# Gap between filled and empty levels and maximum atomic spin moment computed for point defects in crystals that contain oxygen

The gap between filled and empty levels and maximum atomic spin moment given below for 7 point defects in crystals that contain oxygen come from calculations with optB86b-vdW in VASP 6.6.1. The crystal structures had been relaxed beforehand with HSE06.

| crystal | crystal structure | defect | gap between filled and empty levels (eV) | max. spin moment of an atom (μB) |
|---|---|---|---|---|
| Ti3PbO7 | P2_1/m | Ag-doped, cell of 44 atoms | 0.084 | 0.379 |
| Sr2GeO4 | Ama2 | La-doped, cell of 28 atoms | 0.145 | 0.187 |
| HfO2 | P4_2/nmc | Bi-doped, cell of 48 atoms | 0.157 | 0.167 |
| Si2N2O | Cmc2_1 | Au-doped, cell of 40 atoms | 0.380 | 0.265 |
| La2MgHfO6 | P2_1/c | N-doped, cell of 40 atoms | 0.541 | 0.489 |
| MgGeO3 | R-3 | P-doped, cell of 40 atoms | 0.805 | 0.354 |
| SiO2 | P4_12_12 | H-doped, cell of 48 atoms | 1.418 | 0.275 |

Across this set, knowing the gap between filled and empty levels of a crystal says little about its maximum atomic spin moment. The gap between filled and empty levels is largest for H-doped SiO2 (1.418 eV) and smallest for Ag-doped Ti3PbO7 (0.084 eV).